Worked example: surface energy and mean nearest-neighbour distance of films with (110) faces that contain oxygen

Using LAMMPS with rigid-ion Morse, surface energy and mean nearest-neighbour distance were computed for 11 films with (110) faces that contain oxygen, and these values make up the table below.

```
crystal	crystal structure	film	surface energy (J/m²)	mean nearest-neighbour distance (Å)
Ba2Sn3O8(110)	C2/m	11.4 Å	1.109	2.1030
ZrSiO4(110)	I4_1/amd	7.0 Å	2.277	1.6952
Zn2GeO4(110)	I-42d	10.1 Å	1.317	1.7734
Al2O3(110)	C2/m	5.7 Å	2.596	1.7287
Sr2SnO4(110)	Cmce	13.0 Å	1.433	2.1488
TiSiO4(110)	I4_1md	8.8 Å	1.542	1.7250
Mg4ZnO5(110)	I4/m	14.2 Å	1.639	2.0629
SnO2(110)	Pbcn	7.3 Å	1.966	1.9878
MnNiO2(110)	P4/mmm	6.5 Å	0.973	2.1201
TiO2(110)	I4_1/amd	5.3 Å	1.977	1.7877
SiO2(110)	rutile	9.0 Å	1.991	1.7266
```

Surface energy and mean nearest-neighbour distance tend to move in opposite directions here, a higher surface energy mostly coming with a smaller mean nearest-neighbour distance. Compare Mg4ZnO5(110) with Zn2GeO4(110). With 1.639 J/m² against 1.317 J/m², Mg4ZnO5(110) has the higher surface energy, and still its mean nearest-neighbour distance is larger: 2.0629 Å against 1.7734 Å.